Computed lattice parameter a and maximum zone-centre phonon frequency without LO shift in crystals with the rock-salt structure

The table below lists the lattice parameter a and maximum zone-centre phonon frequency without LO shift of 12 crystals with the rock-salt structure, which I calculated with MACE-MPA-0 in MACE.

```
crystal  a (Å)  max. phonon at Γ, no LO shift (cm⁻¹)
CrC      4.017                                187.36
CrN      4.106                                223.08
ScN      4.516                                287.84
ZrN      4.610                                413.01
NaF      4.741                                203.79
ThC      5.342                                 70.61
KF       5.423                                164.77
SmS      5.670                                223.38
YSe      5.776                                169.64
CaSe     5.974                                157.05
LuBi     6.208                                112.19
CsI      7.748                                 64.14
```

Of the crystals in the table, ZrN has the highest maximum zone-centre phonon frequency without LO shift (413.01 cm⁻¹) and CsI the lowest (64.14 cm⁻¹). Where the lattice parameter a is larger, the maximum zone-centre phonon frequency without LO shift is mostly lower. Compare ZrN and CrC. The lattice parameter a is 4.610 Å for ZrN and 4.017 Å for CrC, the maximum zone-centre phonon frequency without LO shift 413.01 cm⁻¹ and 187.36 cm⁻¹. Here the crystal with the larger lattice parameter a has the higher maximum zone-centre phonon frequency without LO shift, contrary to the trend. Among the 3 crystals that contain nitrogen, the maximum zone-centre phonon frequency without LO shift averages 307.98 cm⁻¹. Among the others it averages 150.33 cm⁻¹.